The following table contains effective hole mass and effective electron mass for 8 crystals of three elements. The values were calculated with PySCF at the LDA level. The geometries used here had been relaxed with PBE+D3(BJ). Unlike the other values, the mean atomic mass follows from the chemical formula.

| crystal | structure | hole mass (mₑ) | electron mass (mₑ) | mean atomic mass (u) |
|---|---|---|---|---|
| WMoSe4 | Pmma | 0.9 | 0.6 | 99.3 |
| MoTeSe | R3m | 0.9 | 0.5 | 100.8 |
| W2TeSe3 | P2_1/m | 0.8 | 0.5 | 122.0 |
| TaReS4 | Pm | 0.7 | 0.5 | 82.6 |
| Sn2SeS3 | P-3m1 | 0.7 | 0.4 | 68.8 |
| BiIO | P4/nmm | 0.6 | 0.2 | 117.3 |
| HgIBr | P-4m2 | 0.5 | 0.2 | 135.8 |
| As2Se2S | Cm | 0.3 | 0.1 | 68.0 |

Crystals with a larger effective hole mass tend to have a larger effective electron mass as well.